**Calculated density of states near the Fermi level and defect formation energy for lithium vacancies**

Each row is one of 16 lithium vacancies. The density of states near the Fermi level and defect formation energy come from calculations with PBEsol. The program was VASP.

| crystal | crystal structure | defect | DOS within 0.4 eV of the Fermi level (states/eV per atom) | defect formation energy (eV) |
|---|---|---|---|---|
| Ba3LiN | P6_3/mmc | Li vacancy, cell of 29 atoms | 0.839 | 0.381 |
| CaLi2 | cubic Laves | Li vacancy, cell of 23 atoms | 0.768 | 0.677 |
| LiCoAs | P4/nmm | Li vacancy, cell of 23 atoms | 0.656 | 1.266 |
| Li | R-3m | Li vacancy, +2% biaxial strain in the (111) plane, cell of 35 atoms | 0.472 | 0.641 |
| Li3Sb | Cu3Au type | Li vacancy (site 2 of 2), cell of 31 atoms | 0.404 | 1.065 |
| Li2GaRh | F-43m | Li vacancy (next to 4 Ga and 4 Li), cell of 31 atoms | 0.330 | 1.225 |
| LiPd | WC type | Li vacancy, cell of 35 atoms | 0.317 | 1.194 |
| LiHg3 | P6_3/mmc | Li vacancy, +1.2% biaxial strain in the (0001) plane, cell of 23 atoms | 0.297 | 0.140 |
| LiAg3 | P6_3/mmc | Li vacancy, cell of 23 atoms | 0.279 | 0.976 |
| LiMnAs | P4/nmm | Li vacancy, cell of 23 atoms | 0.259 | 1.342 |
| LiGa2Pd | Heusler | Li vacancy, cell of 31 atoms | 0.242 | 0.609 |
| LiInO | P4/mmm | Li vacancy, cell of 23 atoms | 0.218 | 3.100 |
| Li2CdGe2Sn | R3m | Li vacancy (10-fold site), cell of 23 atoms | 0.189 | 1.148 |
| LiC6 | P6/mmm | Li vacancy, −3% biaxial strain in the (0001) plane, cell of 41 atoms | 0.160 | -0.007 |
| Li2AlAuAs2 | R3m | Li vacancy (4-fold site), cell of 23 atoms | 0.127 | 0.869 |
| Li4SO3 | P3m1 | Li vacancy (site 4 of 4), cell of 31 atoms | 0.110 | 1.213 |

The highest density of states near the Fermi level belongs to the Li vacancy in Ba3LiN, with 0.839 states/eV per atom. The lowest density of states near the Fermi level belongs to the Li vacancy in Li4SO3, with 0.110 states/eV per atom. Do not look for a pattern between defect formation energy and density of states near the Fermi level here. The table shows none.

Each defect carries no charge. The energies assume atoms are exchanged with the pure elements.